The minimum optical phonon frequency, density, maximum zone-centre phonon frequency without LO shift and bulk modulus of 7 crystals that contain indium were calculated with PBEsol in VASP 6.6.1, and the results are collected in the following table.

| crystal | structure | min. optical phonon at Γ (cm⁻¹) | density (g/cm³) | max. phonon at Γ, no LO shift (cm⁻¹) | bulk modulus (GPa) |
|---|---|---|---|---|---|
| In3SbAsP | Pm | 28.35 | 5.4 | 303.8 | 53.01 |
| GaIn2As3 | P-3m1 | 41.64 | 6.8 | 147.6 | 74.59 |
| GaIn3H12 | R-3m | 41.88 | 2.8 | 1633.3 | 27.46 |
| AlIn2Sb2As | I-4m2 | 45.08 | 5.2 | 315.7 | 49.91 |
| In3BAs2P2 | Pmm2 | 48.94 | 5.2 | 583.4 | 69.73 |
| InCu4Sn | F-43m | 50.64 | 9.1 | 282.5 | 112.38 |
| LuAlIn2 | P4/mmm | 93.67 | 8.4 | 214.1 | 69.50 |

With 9.1 g/cm³, InCu4Sn has the highest density of all entries, whereas the density of GaIn3H12, 2.8 g/cm³, is the lowest. Maximum zone-centre phonon frequency without LO shift and density are negatively correlated in this set: crystals whose maximum zone-centre phonon frequency without LO shift is higher mostly have a lower density. One exception concerns InCu4Sn and GaIn2As3. The maximum zone-centre phonon frequency without LO shift is higher for InCu4Sn (282.5 cm⁻¹) than for GaIn2As3 (147.6 cm⁻¹), whereas the density is higher for InCu4Sn (9.1 g/cm³) than for GaIn2As3 (6.8 g/cm³).